Calculations with LDA in Quantum ESPRESSO provide the density, refractive index and minimum direct gap of the 14 crystals that contain lithium shown in the table below.

| crystal | density (g/cm³) | long-wavelength refractive index | minimum direct gap (eV) |
|---|---|---|---|
| LiTaO3 (R3c) | 7.71 | 2.28 | 3.81 |
| Li2HfO3 (C2/m) | 6.55 | 1.94 | 4.67 |
| LiNbO2 (P6_3/mmc) | 5.99 | 2.92 | 1.68 |
| LiNbO3 (R3c) | 4.83 | 2.36 | 3.51 |
| LiI (CsCl type) | 4.18 | 2.14 | 2.01 |
| LiBr (rock salt) | 3.85 | 1.92 | 5.15 |
| LiBr (CsCl type) | 3.63 | 1.96 | 3.57 |
| LiAlO2 (R-3m) | 3.52 | 1.76 | 6.91 |
| SrLi2GeS4 (I-42m) | 3.20 | 2.31 | 1.85 |
| LiICl2 (R-3m) | 2.96 | 1.85 | 1.90 |
| LiCl (rock salt) | 2.30 | 1.79 | 6.59 |
| Li3ClO (Pm-3m) | 2.23 | 1.82 | 4.69 |
| LiCl (CsCl type) | 2.19 | 1.82 | 4.81 |
| Li3N (P6_3/mmc) | 1.81 | 2.30 | 2.11 |

A higher refractive index is, for the most part, accompanied by a smaller minimum direct gap. LiTaO3 departs from this trend. Its refractive index is higher than that of LiICl2 (2.28 against 1.85), yet its minimum direct gap is larger (3.81 eV against 1.90 eV). LiAlO2 stands at the upper end of the range, with a minimum direct gap of 6.91 eV, and LiNbO2 at the lower end, with 1.68 eV. LiICl2 and Li3ClO have nearly the same refractive index, 1.85 and 1.82, yet clearly different values of minimum direct gap, 1.90 eV and 4.69 eV. In the series LiCl (CsCl type) 4.81 eV, LiBr (CsCl type) 3.57 eV, LiI 2.01 eV, a single element is replaced by the next one down its group, and the minimum direct gap falls at each step.